Calculated net spin moment per atom and density of states near the Fermi level of films with (110) faces

We look at 15 films with (110) faces. The table gives their net spin moment per atom and density of states near the Fermi level. The values were calculated in GPAW with PBEsol.

\begin{tabular}{lrrrr}
\hline
crystal & crystal structure & film & net moment per atom (μB) & DOS within 0.2 eV of the Fermi level (states/eV per atom) \\
\hline
NiRh4(110) & – & 13 Å, Ni at the surface & 0.129 & 1.54 \\
CoGe(110) & CsCl type & 10.2 Å & 0.266 & 0.64 \\
TiTa2(110) & – & 14 Å, Ti at the surface & 0.325 & 1.55 \\
NiPt(110) & P4/mmm & 11.4 Å & 0.534 & 1.52 \\
Co2NiGe(110) & Heusler & 7.9 Å & 0.635 & 1.19 \\
MnAu4(110) & I4/m & 9.1 Å & 0.861 & 0.37 \\
Fe3NiB2(110) & Fmm2 & 7.2 Å & 1.068 & 0.68 \\
FeNiPt2(110) & – & 8 Å, Ni at the surface & 1.123 & 0.86 \\
Co2Ag(110) & I4/mmm & 3.8 Å & 1.269 & 1.18 \\
FeCoPt2(110) & Pmmm & 4.3 Å & 1.500 & 1.07 \\
Fe2PdPt(110) & Pmmm & 6.5 Å & 1.710 & 0.87 \\
Co(110) & fcc & 6.1 Å & 1.718 & 1.17 \\
MnFe3NiPt(110) & P4mm & 5.4 Å & 2.221 & 1.20 \\
Fe3Ni(110) & Fm-3m & 4.0 Å & 2.254 & 1.04 \\
Fe4Ni(110) & I4/m & 8.9 Å & 2.294 & 1.17 \\
\hline
\end{tabular}

The net spin moment per atom ranges from 0.129 μB for NiRh4(110) to 2.294 μB for Fe4Ni(110). In this table, knowing the density of states near the Fermi level does not tell us much about the net spin moment per atom. Compare Co2NiGe(110) with Co(110). The density of states near the Fermi level is almost equal, 1.19 states/eV per atom and 1.17 states/eV per atom. But the net spin moment per atom is 0.635 μB for Co2NiGe(110) and 1.718 μB for Co(110). Take the 7 crystals that contain iron. Their net spin moment per atom is 1.739 μB on average. The remaining crystals average 0.717 μB.